Point defects in crystals that contain silicon: defect formation energy and maximum shift of a host atom

Here are calculated defect formation energy and maximum shift of a host atom for 12 point defects in crystals that contain silicon. The calculations were done with PBEsol in GPAW 26.7.0.

| crystal | crystal structure | defect | defect formation energy (eV) | max. shift of a host atom (Å) |
|---|---|---|---|---|
| SiGe | P3m1 | Ge-on-Si antisite (site 2 of 4), cell of 32 atoms | 0.08 | 0.042 |
| Si4Ge5Sn | Imm2 | Sn-on-Ge antisite (site 5 of 5), cell of 30 atoms | 0.26 | 0.142 |
| Si | diamond | Cu interstitial, cell of 55 atoms | 1.23 | 0.067 |
| Si4GeSn2C5 | P3m1 | H interstitial, cell of 37 atoms | 0.30 | 0.191 |
| Si13Ge3 | Cm | H interstitial, cell of 33 atoms | 1.32 | 0.532 |
| W2MoSi6 | C222 | Si-on-Mo antisite, cell of 36 atoms | 4.68 | 0.047 |
| Si2Ge3Sn | P3m1 | Si-on-Ge antisite (next to 3 Si and 1 Sn), cell of 24 atoms | 0.10 | 0.043 |
| SnSiO4 | Cmmm | O vacancy (4-fold site), cell of 23 atoms | 3.71 | 0.824 |
| Si7SnC8 | Pm | Si vacancy (site 7 of 7), cell of 31 atoms | 7.33 | 0.479 |
| Si4Ge3Sn | P3m1 | Ge-on-Si antisite (next to 4 Ge), cell of 32 atoms | -0.07 | 0.046 |
| Si7Ge5 | P3m1 | Ge-on-Si antisite (site 2 of 7), cell of 36 atoms | 0.06 | 0.043 |
| HfSiC2 | P3m1 | C vacancy (site 2 of 6), cell of 35 atoms | 1.86 | 0.207 |

As a rule, the larger the maximum shift of a host atom, the higher the defect formation energy, although the trend is not strict. One case against the trend: for the H interstitial in Si4GeSn2C5 the maximum shift of a host atom is 0.191 Å and the defect formation energy is 0.30 eV, for the Si-on-Mo antisite in W2MoSi6 the maximum shift of a host atom is 0.047 Å and the defect formation energy is 4.68 eV. The larger maximum shift of a host atom here comes with the lower defect formation energy. A further case is the O vacancy in SnSiO4 compared with the Si vacancy in Si7SnC8. Its maximum shift of a host atom is larger (0.824 Å versus 0.479 Å), and still the defect formation energy comes out lower for the O vacancy in SnSiO4, at 3.71 eV against 7.33 eV for the Si vacancy in Si7SnC8. Of all entries, the Si vacancy in Si7SnC8 has the highest defect formation energy, at 7.33 eV, and the Ge-on-Si antisite in Si4Ge3Sn has the lowest, at -0.07 eV.